The table below lists the band gap and ionisation energy of 13 single layers, as I calculated them with SCAN in VASP 6.6.1. I had relaxed the crystal structures with PBEsol before these calculations.

```
crystal   band gap (eV)  ionisation energy (eV)
SnTe               0.62                    3.97
BSb                0.43                    4.59
GaIn5Te6           1.80                    5.58
GeSn3C4            1.47                    4.77
PbI2               2.84                    6.57
SnSe               0.90                    4.23
CrI3               1.75                    5.98
AlP                2.78                    5.56
BP                 1.14                    5.29
BN                 5.23                    6.06
BAs                0.99                    5.08
WMoTe4             1.28                    4.87
NiI2               1.30                    5.68
```

No crystal here has a band gap above that of BN (5.23 eV) or below that of BSb (0.43 eV). I find that a larger band gap usually goes with a higher ionisation energy here. The tendency does not hold for GeSn3C4 and BP. The band gap of GeSn3C4 is larger (1.47 eV against 1.14 eV), but its ionisation energy (4.77 eV) is lower than that of BP (5.29 eV). Compared with CrI3, AlP is also out of line. Its band gap is larger (2.78 eV against 1.75 eV), whereas its ionisation energy is lower (5.56 eV against 5.98 eV).